This table gives calculated values of the volume per atom and minimum optical phonon frequency for 10 crystals of space group F-43m, with every calculation done in UPET at the PET-MAD-S 1.6 level.

```
crystal    volume per atom (Å³)  min. optical phonon at Γ (cm⁻¹)
Li2AlPd                    14.1                            197.2
Li2InPd                    16.0                            136.8
Li2PdSb                    15.9                            130.7
CsLiMoS4                   40.3                            −60.9
Li2CuSn                    15.2                            144.6
CsLiMoSe4                  46.5                            −39.4
CaLiTl2                    25.3                             74.2
Li2GaPd                    13.8                            151.2
Zn2AlAg                    15.5                             92.6
CsRbPtCl6                  29.3                             61.5
```

The minimum optical phonon frequency ranges from −60.9 cm⁻¹ for CsLiMoS4, which has the lowest minimum optical phonon frequency, up to 197.2 cm⁻¹ for Li2AlPd, which has the highest minimum optical phonon frequency. The volume per atom and the minimum optical phonon frequency appear to be inversely linked, since a larger volume per atom generally comes with a lower minimum optical phonon frequency in this set. One exception can be seen when comparing Li2InPd with Zn2AlAg. Although Li2InPd has the larger volume per atom (16.0 Å³ against 15.5 Å³), its minimum optical phonon frequency of 136.8 cm⁻¹ is higher than that of Zn2AlAg, which is 92.6 cm⁻¹. The mean minimum optical phonon frequency of the other crystals is 132.5 cm⁻¹, while the 3 that contain caesium reach a mean of −12.9 cm⁻¹. When only one element is changed down a group, as in Li2AlPd 197.2 cm⁻¹, Li2GaPd 151.2 cm⁻¹, Li2InPd 136.8 cm⁻¹, the minimum optical phonon frequency goes down at every step. Any negative entries among the phonon frequencies in the table represent imaginary frequencies. These tell us that the structure cannot be stable in this form.